Numerical results for crystals that contain yttrium: formation energy, band gap and mean nearest-neighbour distance

Calculations with PBEsol in VASP gave the formation energy, band gap and mean nearest-neighbour distance of 18 crystals that contain yttrium, which the table reports. The calculations do not determine the mean atomic mass, which the formula gives.

| crystal | structure | mean atomic mass (u) | formation energy (eV/atom) | band gap (eV) | mean nearest-neighbour distance (Å) |
|---|---|---|---|---|---|
| Y2PdPtBi2 | R3m | 149.5 | -1.02 | 0.0 | 2.86 |
| YHf2 | R-3m | 148.6 | 0.12 | 0.0 | 3.09 |
| Y2Cd3Pb3 | P-6m2 | 142.1 | -0.09 | 0.0 | 3.06 |
| YTaMo4 | F-43m | 108.9 | 0.09 | 0.0 | 2.81 |
| YCu | Pnma | 76.2 | -0.24 | 0.0 | 2.71 |
| Y2Mg | R32 | 67.4 | 0.04 | 0.0 | 3.37 |
| Ba2YTaO6 | Fm-3m | 64.1 | -3.30 | 3.4 | 2.21 |
| YAlIn2N4 | I-4m2 | 50.2 | -0.59 | 0.2 | 2.16 |
| Y2TaNbO8 | C222 | 48.3 | -3.23 | 2.2 | 2.01 |
| Y2Sc3In2N7 | R3m | 45.7 | -1.35 | 0.8 | 2.29 |
| Y2FeCo3B4 | C222 | 45.4 | -0.60 | 0.0 | 2.15 |
| LuY3Al2O9 | P31m | 42.6 | -3.34 | 3.9 | 2.01 |
| LaYSc2O6 | P-3m1 | 41.4 | -3.59 | 3.2 | 2.11 |
| Y2Sc2AlInN6 | P2/m | 41.1 | -1.37 | 0.7 | 2.26 |
| Y2ScAlN4 | P2/m | 38.2 | -1.63 | 0.2 | 2.25 |
| YAl2CNO | R-3m | 30.8 | -1.61 | 0.3 | 1.99 |
| YAl3N4 | Cm | 28.2 | -1.36 | 2.4 | 1.93 |
| YMg2B6 | R-3m | 22.5 | -0.28 | 0.0 | 2.06 |

YHf2 shows the highest formation energy in the table, 0.12 eV/atom. The lowest formation energy, -3.59 eV/atom, belongs to LaYSc2O6. Ordering the crystals by band gap shows that the formation energy is generally lower where the band gap is larger. Compared with Y2ScAlN4, Y2Sc3In2N7 has a larger band gap (0.8 eV against 0.2 eV) but a formation energy that is higher (-1.35 eV/atom against -1.63 eV/atom). This pair runs against the tendency. The band gaps here come from PBEsol, which usually underestimates them compared with measurement.